### A comparison of elastic constant C44, density, shear modulus and bulk modulus across crystals that contain hafnium

This table summarizes calculated values of elastic constant C44, density, shear modulus and bulk modulus for 6 crystals that contain hafnium. Each value comes from SevenNet-0, as implemented in SevenNet 0.13.0. It should be kept in mind that such calculations say nothing about whether every one of these crystals can be synthesised. Some are known only on paper.

| crystal | C44 (GPa) | density (g/cm³) | shear modulus (GPa) | bulk modulus (GPa) |
|---|---|---|---|---|
| ZrHfSnSe6 (P3m1) | 19.3 | 6.392 | 15.5 | 60.5 |
| Hf2GeN4 (R3m) | 30.6 | 9.316 | 39.7 | 196.2 |
| Hf3Ge3N8 (P-6) | 34.5 | 6.890 | 34.5 | 141.2 |
| Hf4AlGaC2 (P-6m2) | 52.4 | 10.326 | 53.3 | 128.2 |
| Hf3Ta2WN6 (P-6) | 65.0 | 13.509 | 61.4 | 251.9 |
| Hf6TiC7 (R-3m) | 174.7 | 11.645 | 147.7 | 250.8 |

Crystals with a higher shear modulus tend to have a higher density as well. Among the departures from this tendency is Hf6TiC7. Its shear modulus of 147.7 GPa exceeds the 61.4 GPa of Hf3Ta2WN6, whereas its density (11.645 g/cm³) is lower than the 13.509 g/cm³ found for Hf3Ta2WN6. Among these crystals, Hf3Ta2WN6 has the highest density, at 13.509 g/cm³, while ZrHfSnSe6 has the lowest, at 6.392 g/cm³.